The table below lists the work function and density of states near the Fermi level of 18 films that contain nickel, all calculated with LDA in CP2K. Prior to the calculations reported here, each structure was relaxed with PBEsol.

```
crystal	crystal structure	film	work function (eV)	DOS within 0.2 eV of the Fermi level (states/eV per atom)
CdCoNiGe(110)	P4mm	4.0 Å	4.64	1.37
AlNi3(311)	Cu3Au type	6.4 Å	4.68	1.14
Ni2Ge(010)	Pnma	3.8 Å	4.79	1.11
TiNiSi(100)	Pnma	6.1 Å	4.69	0.80
TiCoNiSi2(100)	I-4m2	3.6 Å	4.48	0.79
LaMg2Ni(001)	Cmcm	8.2 Å	3.32	0.70
Al3CoNi2(110)	P4/mmm	8.0 Å	4.89	0.65
CoNiSi2(110)	Pmm2	6.5 Å	5.04	0.61
Ni2SbAs(11-20)	P-6m2	11.3 Å	4.87	0.61
CoNiB2(100)	Pmn2_1	8.9 Å	5.50	0.56
TiNiS2(010)	Imm2	11.2 Å	5.12	0.56
AlNi(110)	CsCl type	10.1 Å	4.88	0.49
NiGe(100)	Pnma	10.7 Å	4.66	0.44
ZnNiSn2(10-10)	P-3m1	14.4 Å	4.54	0.44
Al6Ni(11-20)	R-3m	5.6 Å	4.26	0.40
ZrNiSi2(100)	Pmn2_1	7.7 Å	4.28	0.34
Al3NiCu(11-20)	P3m1	8.1 Å	4.76	0.33
Ni9Si16Ge2(311)	–	15 Å, Ge at the surface	4.72	0.20
```

I could not find a clear connection between the density of states near the Fermi level and the work function in these results.